**Computed values for crystals of three elements: minimum direct gap, maximum zone-centre phonon frequency without LO shift and minimum optical phonon frequency**

Each row of the table is one of 15 crystals of three elements. The minimum direct gap, maximum zone-centre phonon frequency without LO shift and minimum optical phonon frequency are given for each. The calculations used PBE and were run in GPAW 26.7.0.

```
crystal,structure,minimum direct gap (eV),"max. phonon at Γ, no LO shift (cm⁻¹)",min. optical phonon at Γ (cm⁻¹)
CuAuCl2,P3m1,0.22,283,-56
LiAlTe2,I-42d,2.46,329,51
MgZnO2,P4/mmm,2.64,484,178
Cd2SeS,Pmn2_1,0.65,259,40
MgZnSe2,P6_3mc,1.57,316,35
YIn2N3,Immm,0.52,500,118
Li6BiAs,P4/mmm,0.64,403,27
NaBiS2,R-3m,1.59,247,81
LiGaS2,P3m1,0.54,452,78
Mg2PbSe3,P-3m1,1.24,286,55
GaIn3S6,R3,0.38,326,60
NaFeN,P6_3mc,0.65,674,56
CsSnF3,cubic perovskite,1.68,110,-185
RuOsAs4,P2/m,0.77,302,129
Ga2AsP,P-4m2,0.75,338,85
```

For MgZnO2 the minimum direct gap is 2.64 eV. No crystal in the table goes above that. For CuAuCl2 it is 0.22 eV, and none goes below. In this table, knowing the minimum direct gap of a crystal tells you little about its maximum zone-centre phonon frequency without LO shift. The two are not clearly linked. Look at one pair: Li6BiAs and NaFeN. The minimum direct gap hardly differs (0.64 eV, 0.65 eV). The maximum zone-centre phonon frequency without LO shift differs a good deal (403 cm⁻¹, 674 cm⁻¹). Look at the 3 crystals that contain magnesium. On average their minimum direct gap is 1.82 eV. For all the others it is 0.90 eV. Phonon frequencies should be real. Where the table shows a negative value, the frequency is in fact imaginary. That is the sign of a structure that is not stable in this form.